## Computed net spin moment per atom outside the frozen 4f shells and formation energy for crystals that contain cobalt

The table below gives the net spin moment per atom outside the frozen 4f shells and formation energy of 7 crystals that contain cobalt. All values were obtained from PBE calculations carried out in VASP.

```json
[
  {"crystal": "Tm8In3Co (P6_3mc)", "net moment per atom, without frozen 4f (μB)": 0.000, "formation energy (eV/atom)": -0.36},
  {"crystal": "Dy2Ga8Co (P4/mmm)", "net moment per atom, without frozen 4f (μB)": 0.000, "formation energy (eV/atom)": -0.49},
  {"crystal": "Pr4CdCo (F-43m)", "net moment per atom, without frozen 4f (μB)": 0.000, "formation energy (eV/atom)": -0.17},
  {"crystal": "TmInCo2Sn (P4/nmm)", "net moment per atom, without frozen 4f (μB)": 0.105, "formation energy (eV/atom)": -0.15},
  {"crystal": "LaPrCo4P4 (P4/mmm)", "net moment per atom, without frozen 4f (μB)": 0.218, "formation energy (eV/atom)": -1.00},
  {"crystal": "PrDy3CoS7 (Cm)", "net moment per atom, without frozen 4f (μB)": 0.250, "formation energy (eV/atom)": -1.94},
  {"crystal": "SmErMn3Co14 (R3m)", "net moment per atom, without frozen 4f (μB)": 1.569, "formation energy (eV/atom)": -0.06}
]
```

No clear relationship between the formation energy and the net spin moment per atom outside the frozen 4f shells is apparent in this table.

The calculations say nothing about the synthesisability of these crystals, some of which have been proposed only on paper.